## Computed change in volume per atom and distance to the site's neighbours across point defects in crystals that contain silicon

Calculated change in volume per atom and distance to the site's neighbours for 13 point defects in crystals that contain silicon (MACE-MPA-0+D3(BJ), MACE 0.3.16).

| crystal | crystal structure | defect | change in volume (%) | mean distance to neighbours (Å) |
|---|---|---|---|---|
| SiS2 | Ibam | O-doped, cell of 36 atoms | -1.0 | 1.69 |
| SiGe5 | P3m1 | P-doped, cell of 24 atoms | -0.7 | 2.41 |
| Si3N4 | I-43d | 3.12% O | 0.2 | 1.83 |
| WMo2Si6 | C222 | 4.17% Al | 0.4 | 2.62 |
| BaSi2 | Pnma | Al-doped, cell of 24 atoms | 0.7 | 2.51 |
| SnSiO4 | Cmmm | 12.5% N | 0.9 | 2.02 |
| MgSiN2 | Pna2_1 | Au-doped, cell of 32 atoms | 1.4 | 2.25 |
| Si2Ge3SnN8 | Pm | Bi-doped, cell of 28 atoms | 1.5 | 2.25 |
| SiC | zinc blende | In-doped, cell of 54 atoms | 1.8 | 2.11 |
| Si3Ge3N8 | R3 | 12.5% C | 1.9 | 1.84 |
| Si2GeO6 | C2 | 12.5% Ga | 2.7 | 1.83 |
| Si3GeO8 | Cmmm | Ga-doped, cell of 24 atoms | 2.7 | 1.94 |
| ZnSiN2 | R3m | Bi-doped, cell of 28 atoms | 4.6 | 2.25 |

WMo2Si6 with 4.17% Al has the largest distance to the site's neighbours, at 2.62 Å. O-doped SiS2 has the smallest, at 1.69 Å. Sorting by distance to the site's neighbours does not put the change in volume per atom in any recognisable order.